### Maximum atomic spin moment, mean nearest-neighbour distance and density for a set of crystals that contain lithium

The table below lists the maximum atomic spin moment, mean nearest-neighbour distance and density of 12 crystals that contain lithium. All values were calculated with PBE in VASP.

```
crystal        structure  max. spin moment of an atom (μB)  mean nearest-neighbour distance (Å)  density (g/cm³)
Li6CuCl8           Fm-3m                               0.5                               2.5167              2.4
Li4FeF7            F-43m                               4.2                               1.8605              2.4
LiVC2O6              R32                               1.8                               1.4701              2.9
LiFeC2O6             R32                               4.0                               1.4692              3.0
LiMnF3            P6_322                               4.6                               2.0417              3.5
LiV2O4              P2/m                               1.5                               1.9953              4.0
Li2Mn2AsP           P4mm                               3.0                               2.4779              4.1
Li2Mn3SbO8          C2/m                               3.6                               1.9384              4.5
LiNiO2              Imma                               0.4                               1.9628              4.9
LiTi4TlO8          F-43m                               0.2                               2.0669              5.1
LiFe3Co3Si3Ge        R3m                               1.8                               2.3703              6.5
LiGd2ZnIn2         P-6m2                               6.9                               2.9476              7.1
```

The maximum atomic spin moment spans a range from 0.2 μB for LiTi4TlO8 up to 6.9 μB for LiGd2ZnIn2, which mark the smallest and largest values in the set. In this table the maximum atomic spin moment and the density show no clear relation to each other.